Calculated volume per atom, density and minimum direct gap for a set of crystals of space group C2/c

This table gives calculated values of the volume per atom, density and minimum direct gap for 17 crystals of space group C2/c. The calculations used PBE and were carried out in GPAW. The mean atomic mass requires no calculation of the crystal, since it is fixed by the chemical formula.

| crystal | volume per atom (Å³) | density (g/cm³) | mean atomic mass (u) | minimum direct gap (eV) |
|---|---|---|---|---|
| YTaO4 | 12.5 | 7.4 | 55.6 | 4.2 |
| Cu2GeO2 | 13.4 | 5.8 | 46.3 | 1.5 |
| Cu2Te | 24.9 | 5.7 | 84.9 | 0.3 |
| Zn2As3I | 24.3 | 5.5 | 80.4 | 1.2 |
| AlTlH4 | 12.0 | 5.4 | 39.2 | 1.5 |
| GeSnO3 | 15.5 | 5.1 | 47.9 | 1.6 |
| Si5Sn3 | 25.7 | 4.0 | 62.1 | 0.6 |
| Si2SnO6 | 12.6 | 4.0 | 30.1 | 3.1 |
| Al2SiO5 | 8.8 | 3.8 | 20.3 | 5.4 |
| BaC2 | 23.6 | 3.8 | 53.8 | 2.2 |
| BaS2 | 30.2 | 3.7 | 67.2 | 1.6 |
| Li5HfP3 | 17.8 | 3.2 | 34.0 | 1.1 |
| SrC2 | 19.5 | 3.2 | 37.2 | 2.6 |
| NaVO3 | 14.8 | 2.7 | 24.4 | 3.2 |
| NaLiGe2 | 26.9 | 2.7 | 43.8 | 0.6 |
| NaLiC2 | 15.0 | 1.5 | 13.5 | 3.5 |
| NaLiSi2 | 26.0 | 1.4 | 21.5 | 0.9 |

The values of the minimum direct gap span the interval between 0.3 eV, found for Cu2Te, and 5.4 eV, found for Al2SiO5. A larger minimum direct gap is, for the most part, accompanied by a smaller volume per atom. One deviation concerns NaLiC2 and AlTlH4. The minimum direct gap is larger for NaLiC2, at 3.5 eV against 1.5 eV, but the volume per atom of NaLiC2, 15.0 Å³, is larger than that of AlTlH4, 12.0 Å³. Another exception concerns BaS2, whose minimum direct gap of 1.6 eV is larger than the 1.1 eV of Li5HfP3, while its volume per atom of 30.2 Å³ is nonetheless larger than the 17.8 Å³ of Li5HfP3. Descending one group of the periodic table in a single element gives the series NaLiC2 3.5 eV, NaLiSi2 0.9 eV, NaLiGe2 0.6 eV, along which the minimum direct gap decreases throughout.